Below are the calculated maximum atomic spin moment and gap between filled and empty levels of 11 point defects in crystals that contain fluorine. All values were obtained with LDA in VASP. All structures were relaxed with PBEsol before these calculations.

\begin{tabular}{lrrrr}
\hline
crystal & crystal structure & defect & max. spin moment of an atom (μB) & gap between filled and empty levels (eV) \\
\hline
MgF2 & P4\_2/mnm & H interstitial, cell of 25 atoms & 0.330 & 1.523 \\
CsAs4F13 & I-4 & F vacancy (site 4 of 4), cell of 35 atoms & 0.395 & 0.862 \\
PbClF & Pmmn & F interstitial, −2\% biaxial strain in the (100) plane, cell of 25 atoms & 0.288 & 0.142 \\
PbF2 & Pnma & 12.5\% In & 0.423 & 0.139 \\
AlF3 & Cmcm & Pb-doped, cell of 24 atoms & 0.330 & 0.000 \\
Rb4TiPtF12 & P-3m1 & F interstitial, cell of 37 atoms & 0.228 & 0.000 \\
SrF2 & fluorite & In-doped, cell of 24 atoms & 0.452 & 0.000 \\
TlAgGeF6 & F-43m & V-doped, cell of 36 atoms & 0.930 & 0.000 \\
TiInF4 & P-43m & Ti-on-In antisite, cell of 24 atoms & 1.632 & 0.000 \\
PaNa3F8 & I4/mmm & 12.5\% O & 0.657 & 0.000 \\
CaBrF & P4/nmm & Br vacancy, cell of 23 atoms & 0.071 & 0.000 \\
\hline
\end{tabular}

The Ti-on-In antisite in TiInF4 shows the largest maximum atomic spin moment, 1.632 μB, while the Br vacancy in CaBrF shows the smallest maximum atomic spin moment, 0.071 μB. The maximum atomic spin moment and the gap between filled and empty levels show no clear relation in this table.